The following table gives ionisation energy, band gap and electron affinity for 11 films that contain aluminium. These are calculated values, obtained with VASP 6.6.1 at the r2SCAN level. Relaxed structures from PBEsol served as the starting point for these calculations.

```
crystal	crystal structure	film	ionisation energy (eV)	band gap (eV)	electron affinity (eV)
Al4GaAs5(100)	I-4	9.0 Å	5.08	0.70	4.383
Sc3AlN4(100)	I4/mmm	11.0 Å	3.75	0.84	2.911
AlPS4(100)	I-4	5.5 Å	6.42	3.27	3.147
AlH3(11-20)	R-3c	4.4 Å	6.77	3.62	3.156
AlGaInN3(001)	P2_1	14.7 Å	6.35	2.05	4.295
YScAlN3(11-20)	P3m1	4.8 Å	3.47	0.91	2.564
Al2PN(11-20)	P3m1	6.9 Å	5.50	1.99	3.514
Al3P2N(110)	–	12 Å, N at the surface	4.94	1.01	3.933
Al2O3(0001)	P3_121	11.0 Å	7.34	4.21	3.127
Al5InN6(010)	C2/m	13.3 Å	4.54	0.70	3.840
AlBAs2(11-20)	R3m	9.2 Å	5.13	0.62	4.506
```

- There is a general tendency for the band gap to be larger where the ionisation energy is higher.
- Compare AlBAs2(11-20) with YScAlN3(11-20): ionisation energy 5.13 eV against 3.47 eV, band gap 0.62 eV against 0.91 eV. Here the higher ionisation energy comes with a smaller band gap, contrary to the tendency.
- For the 6 entries that contain nitrogen, the mean band gap is 1.25 eV. The remaining entries have a mean of 2.48 eV.